The table lists the calculated elastic constant C44, maximum zone-centre phonon frequency without LO shift and formation energy of 10 crystals that contain oxygen, obtained with SevenNet-0 in SevenNet 0.13.0. The mean atomic mass is not a calculated result but follows from the chemical formula.

| crystal | structure | mean atomic mass (u) | C44 (GPa) | max. phonon at Γ, no LO shift (cm⁻¹) | formation energy (eV/atom) |
|---|---|---|---|---|---|
| Hf2CO | P-3m1 | 96 | 54 | 518.90 | -1.7519 |
| Ti2CdSnO6 | R3 | 42 | 22 | 634.13 | -2.2860 |
| ScAlO3 | R3 | 24 | 66 | 686.40 | -3.2500 |
| Rb3AgO2 | R-3c | 66 | 1 | 490.49 | -0.9073 |
| LaSc2AlO6 | P-3m1 | 35 | 63 | 636.99 | -3.1120 |
| BaSr2Hf3O9 | P-3m1 | 66 | 104 | 795.34 | -3.4062 |
| SrZrRu2O6 | Fm-3m | 48 | 13 | 710.38 | -1.4415 |
| ZrNbO4 | P-4m2 | 41 | 21 | 534.59 | -2.8128 |
| ZrHfNb2O8 | I-4 | 49 | 22 | 627.65 | -2.8649 |
| Sr2ZrIrO6 | P4/mmm | 55 | 46 | 726.73 | -2.3897 |

A higher formation energy tends to go with a lower elastic constant C44. Although the formation energy of Hf2CO is higher than that of ZrNbO4 (-1.7519 eV/atom against -2.8128 eV/atom), its elastic constant C44 is higher (54 GPa against 21 GPa). For the 3 crystals that contain hafnium, the mean elastic constant C44 is 60 GPa, against 33 GPa for the others. Of the crystals listed, BaSr2Hf3O9 has the highest elastic constant C44 (104 GPa) and Rb3AgO2 the lowest elastic constant C44 (1 GPa).